# Calculated lattice parameters a for crystals of space group I4/mcm that contain lead

The table gives lattice parameters a for 8 crystals of space group I4/mcm that contain lead, calculated with SevenNet-l3i5 in SevenNet 0.13.0. The mean atomic mass column follows directly from each formula.

| crystal | a (Å) | mean atomic mass (u) |
|---|---|---|
| RuPbO3 | 5.63 | 71.3 |
| BaPbO3 | 6.11 | 78.5 |
| GePb3O5 | 7.04 | 86.0 |
| HfPbO3 | 5.82 | 86.7 |
| FePb2 | 6.90 | 156.7 |
| RhPb2 | 6.82 | 172.4 |
| PdPb2 | 7.00 | 173.6 |
| AuPb2 | 7.33 | 203.8 |

As a rule, though not in every case, the crystals with a larger lattice parameter a also have a higher mean atomic mass. GePb3O5 and RhPb2 go against this tendency. The lattice parameter a of GePb3O5 is 7.04 Å and that of RhPb2 is 6.82 Å, but the mean atomic mass of GePb3O5, 86.0 u, is lower than that of RhPb2, 172.4 u. The lattice parameter a is largest for AuPb2 and smallest for RuPbO3.